### Calculated band gap and effective hole mass of crystals that contain lanthanum

This data set lists the band gap and effective hole mass of 10 crystals that contain lanthanum. All values were calculated with LAK in VASP 6.6.1.

| crystal | structure | band gap (eV) | hole mass (mₑ) |
|---|---|---|---|
| LaScO3 | R-3c | 4.8 | 0.9 |
| KLaHf2O6 | I-42m | 4.7 | 1.4 |
| LaAlO3 | R-3c | 4.5 | 1.7 |
| La2LuAlO6 | C2/m | 4.3 | 1.4 |
| LaYH6O6 | P-6 | 4.1 | 1.1 |
| La2SO2 | P-3m1 | 3.5 | 1.7 |
| La2MgO4 | I4/mmm | 3.0 | 1.9 |
| LaTaO4 | P-4m2 | 2.6 | 4.3 |
| LaTiNO2 | Pmma | 1.3 | 0.5 |
| La2ScBiO6 | Fm-3m | 0.5 | 0.6 |

Across the set, band gap ranges from 0.5 eV for La2ScBiO6 to 4.8 eV for LaScO3. Sorting by effective hole mass does not bring the values of band gap into any recognisable order.